Calculated values of the formation energy, minimum direct gap and maximum zone-centre phonon frequency without LO shift are presented for 7 crystals that contain scandium. The calculations were carried out with VASP at the r2SCAN+rVV10 level. The mean atomic mass listed in the table is obtained from the composition alone and not from the calculations.

| crystal | formation energy (eV/atom) | mean atomic mass (u) | minimum direct gap (eV) | max. phonon at Γ, no LO shift (cm⁻¹) |
|---|---|---|---|---|
| Sc2Te2Se (R-3m) | -1.56 | 84.8 | 1.30 | 271.5 |
| Sc2Se3 (Pnma) | -1.87 | 65.4 | 0.45 | 278.2 |
| Sc2Se3 (R-3m) | -1.92 | 65.4 | 2.14 | 297.4 |
| ScPbPBr2 (P-6m2) | -0.84 | 88.6 | 1.32 | 394.1 |
| ScInN2 (P4/mmm) | -1.11 | 46.9 | 1.36 | 528.7 |
| ScInN2 (R-3m) | -1.13 | 46.9 | 3.02 | 602.6 |
| Sc5GaN6 (P-62m) | -1.84 | 31.5 | 1.17 | 654.9 |

The highest maximum zone-centre phonon frequency without LO shift in the table belongs to Sc5GaN6 (654.9 cm⁻¹), and the lowest to Sc2Te2Se (271.5 cm⁻¹). In broad terms, the maximum zone-centre phonon frequency without LO shift tends to be lower where the mean atomic mass is higher.

Comparing ScPbPBr2 with Sc2Se3 (Pnma) illustrates a departure from the trend. With a mean atomic mass of 88.6 u against 65.4 u, ScPbPBr2 might be expected to follow the pattern, yet its maximum zone-centre phonon frequency without LO shift of 394.1 cm⁻¹ is higher than the 278.2 cm⁻¹ found for Sc2Se3 (Pnma). The mean maximum zone-centre phonon frequency without LO shift is 595.4 cm⁻¹ for the 3 crystals that contain nitrogen and 310.3 cm⁻¹ for all others.